**Table of crystals of space group I4/mmm that contain silicon with elastic constant C13, longitudinal speed of sound and electron mean free path at 300 K**

For 8 crystals of space group I4/mmm that contain silicon I ran PBEsol calculations in the unnamed plane-wave code. The table gives the resulting elastic constant C13, longitudinal speed of sound and electron mean free path at 300 K.

| crystal | C13 (GPa) | longitudinal speed of sound (km/s) | electron mean free path at 300 K (nm) |
|---|---|---|---|
| ZrRu2Si2 | 150 | 6.5 | 6 |
| HfRu2Si2 | 148 | 5.8 | 6 |
| YNi2Si2 | 115 | 6.4 | 7 |
| YPd2Si2 | 128 | 5.6 | 8 |
| ZrCo2Si2 | 132 | 7.3 | 11 |
| ZrCu2Si2 | 117 | 6.3 | 13 |
| MoSi2 | 96 | 8.6 | 38 |
| WSi2 | 100 | 7.1 | 46 |

Where the electron mean free path at 300 K is longer, the elastic constant C13 is mostly lower. ZrCo2Si2 and YNi2Si2 go against this. ZrCo2Si2 has the longer electron mean free path at 300 K (11 nm against 7 nm), yet its elastic constant C13 is higher: 132 GPa against 115 GPa.